Calculations with WC in Quantum ESPRESSO gave the mean nearest-neighbour distance and band gap of 15 single layers that contain tellurium. The table shows the results.

| crystal | mean nearest-neighbour distance (Å) | band gap (eV) |
|---|---|---|
| VTe2 | 2.676 | 0.000 |
| Mo3TeSe5 | 2.541 | 1.443 |
| NbTeSe | 2.652 | 0.000 |
| InSbTe2Se | 2.917 | 0.472 |
| ScBiTeSe2 | 2.820 | 1.448 |
| InBiTe2Se | 2.944 | 0.600 |
| Mo3Te4Se2 | 2.607 | 1.275 |
| ScAsTeSe2 | 2.711 | 1.187 |
| FeTe | 2.553 | 0.000 |
| TiTe2 | 2.752 | 0.000 |
| BiSbTe2Se | 3.001 | 0.694 |
| ScSbTe2Se | 2.873 | 0.795 |
| BiAsTe2Se | 2.902 | 0.691 |
| TaTe2 | 2.788 | 0.000 |
| SbAsTe2Se | 2.873 | 0.724 |

Compare Mo3TeSe5 and FeTe. Their mean nearest-neighbour distance is almost equal, at 2.541 Å and 2.553 Å. Their band gap differs, at 1.443 eV and 0.000 eV. The mean nearest-neighbour distance and the band gap show no clear relation in this table. Among these crystals, 11 contain selenium. Their mean band gap is 0.848 eV. For the rest it is 0.000 eV.